This table holds calculated net spin moment per atom and density of states near the Fermi level for 7 crystals that contain vanadium. I ran the calculations in VASP at the LDA level. I had relaxed the crystal structures with PBE+D3(BJ) before these calculations. I did not calculate the mean atomic mass. It follows directly from the formula of each crystal.

```
crystal,structure,mean atomic mass (u),net moment per atom (μB),DOS within 0.2 eV of the Fermi level (states/eV per atom)
VO2,CdI2 type,27.65,0.33,0.6
VCrS4,P-6m2,38.53,0.00,0.5
VMoS4,P-6m2,45.86,0.00,0.5
VSn2S6,C2/m,53.41,0.09,0.5
ZrVAs2Cl2,Pm,60.49,0.11,0.7
VWS4,P-6m2,60.50,0.00,0.5
VBi2SbI2,P-6m2,140.74,0.32,1.0
```

- Separating out the 4 crystals that contain sulfur gives a mean net spin moment per atom of 0.02 μB for them and 0.25 μB for the rest.
- As a rule, the net spin moment per atom and the density of states near the Fermi level rise together in this table, though not in every case.
- I note VO2 and ZrVAs2Cl2 as one departure from the rule. The net spin moment per atom of VO2 (0.33 μB) is larger than that of ZrVAs2Cl2 (0.11 μB), and still its density of states near the Fermi level, 0.6 states/eV per atom, is lower than 0.7 states/eV per atom.